The mean nearest-neighbour distance, minimum direct gap and c-axis lattice thermal conductivity at 300 K of 6 crystals of space group P4/nmm were computed with PBEsol. GPAW was used for all runs, and the table shows the results.

| crystal | mean nearest-neighbour distance (Å) | minimum direct gap (eV) | c-axis lattice thermal conductivity at 300 K (W/(m K)) |
|---|---|---|---|
| NaZnAs | 2.724 | 0.44 | 1.59 |
| RbCaAs | 3.116 | 1.51 | 0.86 |
| CsKS | 3.198 | 2.38 | 0.61 |
| RbNaS | 2.975 | 2.44 | 1.28 |
| RbLiS | 2.785 | 2.93 | 1.57 |
| CaClF | 2.535 | 5.51 | 1.97 |

The mean nearest-neighbour distance ranges from 2.535 Å for CaClF to 3.198 Å for CsKS. Each step up in mean nearest-neighbour distance is a step down in c-axis lattice thermal conductivity at 300 K. The two orders are fully reversed.